What this table holds is the lattice parameter a, density, band gap and formation energy of 11 crystals of space group P6_3mc that contain selenium. None of it is measured: every value comes from LDA calculations run in GPAW 26.7.0.

| crystal | a (Å) | density (g/cm³) | band gap (eV) | formation energy (eV/atom) |
|---|---|---|---|---|
| Al2SeS | 3.609 | 3.06 | 1.06 | −0.812 |
| Ga2SeS | 3.640 | 4.68 | 1.10 | −0.628 |
| GaInSeS | 3.760 | 5.06 | 0.79 | −0.575 |
| GaSe | 3.724 | 5.25 | 0.77 | −0.550 |
| Ga2TeSe | 3.880 | 5.48 | 0.30 | −0.402 |
| GaInSe2 | 3.832 | 5.55 | 0.38 | −0.496 |
| NbSeS | 3.330 | 5.77 | 0.00 | −1.075 |
| MoSeS | 3.182 | 6.34 | 0.63 | −0.918 |
| ZnHgSe2 | 4.093 | 7.16 | 0.00 | −0.410 |
| WSeS | 3.185 | 8.96 | 0.77 | −0.824 |
| ReSeS | 3.090 | 9.39 | 0.00 | −0.323 |

On the whole, the higher the density, the smaller the band gap, as a rule rather than without fail. The tendency does not hold for every pair. WSeS has the higher density (8.96 g/cm³ against 5.48 g/cm³ for Ga2TeSe), yet its band gap of 0.77 eV is larger than that of Ga2TeSe, at 0.30 eV.

Usually the band gaps that LDA gives are smaller than the measured gaps. LDA usually gives volumes slightly smaller than measured, and so densities that are slightly too high.